### Calculated linear thermal expansion coefficient at 300 K, heat capacity at 300 K and Drude plasma energy of crystals of space group P-3m1

Using VASP 6.6.1 with PBEsol, we calculated the linear thermal expansion coefficient at 300 K, heat capacity at 300 K and Drude plasma energy of 7 crystals of space group P-3m1. The results are tabulated here.

| crystal | linear thermal expansion at 300 K (×10⁻⁶/K) | isobaric heat capacity at 300 K (J/(K·mol of atoms)) | Drude plasma energy (eV) |
|---|---|---|---|
| AlAg | 18.7 | 24.7 | 6.72 |
| ZrTaN2 | 6.4 | 20.3 | 5.36 |
| Cu3Pt2 | 8.2 | 24.5 | 3.68 |
| InAg2Au | 21.7 | 26.1 | 8.00 |
| ZrHf2C3 | 5.3 | 18.9 | 3.39 |
| SrGa2H2 | 18.1 | 17.5 | 1.74 |
| Ga3Pt2 | 11.9 | 24.7 | 5.18 |

The data show a tendency for Drude plasma energy to be higher where heat capacity at 300 K is higher. An exception is Cu3Pt2, whose heat capacity at 300 K of 24.5 J/(K·mol of atoms) exceeds that of ZrTaN2 (20.3 J/(K·mol of atoms)), yet whose Drude plasma energy (3.68 eV) is lower than that of ZrTaN2 (5.36 eV). Despite similar heat capacities at 300 K, 24.7 J/(K·mol of atoms) for AlAg and 24.5 J/(K·mol of atoms) for Cu3Pt2, their Drude plasma energies differ clearly: 6.72 eV against 3.68 eV. We find the lowest Drude plasma energy for SrGa2H2, 1.74 eV, and the highest for InAg2Au, 8.00 eV.